For this exercise, 12 crystals of space group R-3m were calculated with PBEsol in the unnamed code, and the table gives their formation energy, product of resistivity and mean free path, Drude plasma energy and basal-plane phonon-limited resistivity at 300 K.

| crystal | formation energy (eV/atom) | resistivity × mean free path (×10⁻¹⁶ Ω m²) | Drude plasma energy (eV) | basal-plane phonon-limited resistivity at 300 K (μΩ cm) |
|---|---|---|---|---|
| Ag2Au | -0.031 | 9.0 | 8.5 | 2.2 |
| Re2W3 | 0.083 | 6.0 | 7.9 | 13.9 |
| Li3Zn2 | -0.156 | 10.2 | 6.5 | 11.2 |
| ZrTaC2 | -0.860 | 10.4 | 6.1 | 16.1 |
| Li3Ga2 | -0.340 | 15.1 | 5.7 | 10.5 |
| Hf2PC | -1.136 | 12.8 | 5.2 | 15.0 |
| Ta3C2 | -0.689 | 13.3 | 5.1 | 17.6 |
| Ti2AsC | -0.893 | 8.9 | 4.4 | 53.1 |
| TiTaGe2 | -0.273 | 13.4 | 4.2 | 47.8 |
| Ti2GaC | -0.808 | 15.8 | 3.9 | 11.4 |
| Zr3C2 | -0.801 | 22.0 | 3.0 | 15.3 |
| BaSi2 | -0.280 | 25.1 | 2.8 | 79.7 |

The basal-plane phonon-limited resistivity at 300 K ranges from 2.2 μΩ cm for Ag2Au up to 79.7 μΩ cm for BaSi2. Crystals with a higher Drude plasma energy mostly have a lower basal-plane phonon-limited resistivity at 300 K. A case that runs against it is ZrTaC2, whose Drude plasma energy of 6.1 eV exceeds the 3.9 eV of Ti2GaC, while its basal-plane phonon-limited resistivity at 300 K of 16.1 μΩ cm is higher than the value for Ti2GaC, 11.4 μΩ cm.